# Table of Poisson's ratio and elastic constant C12, crystals of space group P-3m1

The table below lists Poisson's ratio and elastic constant C12 for 8 crystals of space group P-3m1. All values were calculated with PBE in VASP.

```
crystal     Poisson's ratio  C12 (GPa)
AlInCu2Se4             0.38       28.1
MnCdS2                 0.37       59.5
AlInCu2S4              0.37       34.3
AlInCu2O4              0.35       80.8
Cd3TeSe2               0.32       41.4
Sr2CaO3                0.23       52.2
Ge2PbS3                0.22       24.1
NaLiV2O4               0.22      107.6
```

In this table the elastic constant C12 and the Poisson's ratio show no clear relation. The Poisson's ratio increases step by step down the group: AlInCu2O4 0.35, AlInCu2S4 0.37, AlInCu2Se4 0.38.

The calculations say nothing about whether all these crystals can be made. Some exist only on paper.